### Computed Grüneisen parameter, linear thermal expansion coefficient at 300 K, electronic permittivity and elastic constant C33 for crystals that contain sulfur

The table below gives calculated values of the Grüneisen parameter, linear thermal expansion coefficient at 300 K, electronic permittivity and elastic constant C33 for 7 crystals that contain sulfur. All calculations used PBEsol as implemented in VASP 6.6.1.

| crystal | Grüneisen parameter at 300 K | linear thermal expansion at 300 K (×10⁻⁶/K) | electronic relative permittivity | C33 (GPa) |
|---|---|---|---|---|
| InPS4 (I-4) | 0.62 | 15.16 | 5.943 | 32.8 |
| ZnSO4 (I-4) | 0.21 | 7.36 | 2.411 | 35.7 |
| LiGaS2 (I-42d) | 0.70 | 9.00 | 5.018 | 64.4 |
| CsBiS2 (R-3m) | 1.68 | 18.27 | 7.960 | 75.4 |
| RbYS2 (R-3m) | 1.36 | 14.35 | 5.019 | 83.5 |
| ZnBeS2 (R3m) | 0.86 | 6.89 | 5.711 | 179.0 |
| Y2SO2 (P-3m1) | 1.48 | 8.39 | 5.234 | 208.7 |

A higher elastic constant C33 is, for most entries, accompanied by a larger Grüneisen parameter. One departure from this trend involves ZnBeS2 and CsBiS2: although the elastic constant C33 of ZnBeS2 is higher (179.0 GPa versus 75.4 GPa), its Grüneisen parameter, 0.86, is smaller than that of CsBiS2, 1.68.